# Computed density, mean nearest-neighbour distance and density of states at the Fermi level for crystals of four elements

Listed below are the density, mean nearest-neighbour distance and density of states at the Fermi level of 9 crystals of four elements, as calculated with LDA in SIESTA 5.4.2. Of the listed quantities, only the mean atomic mass is not a calculated result, since the formula fixes it. Calculations of this kind do not show whether all of these crystals can be made. Some of them exist only on paper.

| crystal | density (g/cm³) | mean nearest-neighbour distance (Å) | mean atomic mass (u) | DOS at the Fermi level (states/eV per atom) |
|---|---|---|---|---|
| MgCoNi2C (P4/mmm) | 6.815 | 2.010 | 42.5 | 0.67 |
| TiMoSe2S2 (P3m1) | 5.420 | 2.441 | 61.0 | 0.21 |
| VPbCO (P3m1) | 7.825 | 1.949 | 71.5 | 0.23 |
| TaMoSe2S2 (P3m1) | 7.314 | 2.464 | 83.2 | 0.50 |
| ReMoSe2S2 (P3m1) | 7.828 | 2.427 | 84.0 | 0.51 |
| GaAsTeSe2 (R3m) | 6.134 | 2.675 | 86.0 | 0.07 |
| GaSbTeSe2 (R3m) | 6.313 | 2.763 | 95.4 | 0.13 |
| ReWSe2S2 (P-6m2) | 8.929 | 2.455 | 98.7 | 0.58 |
| GaBiTeSe2 (R3m) | 7.240 | 2.795 | 112.8 | 0.09 |

At the top end of the density of states at the Fermi level range stands MgCoNi2C with 0.67 states/eV per atom. The bottom end is GaAsTeSe2 with 0.07 states/eV per atom. Crystals with a larger mean nearest-neighbour distance mostly have a lower density of states at the Fermi level, though not every pair follows this. Not every pair follows this. ReWSe2S2 has a larger mean nearest-neighbour distance than VPbCO, 2.455 Å against 1.949 Å, yet its density of states at the Fermi level is higher: 0.58 states/eV per atom against 0.23 states/eV per atom. For the crystals that contain gallium, 3 in number, the mean density of states at the Fermi level is 0.10 states/eV per atom. The rest come to 0.45 states/eV per atom.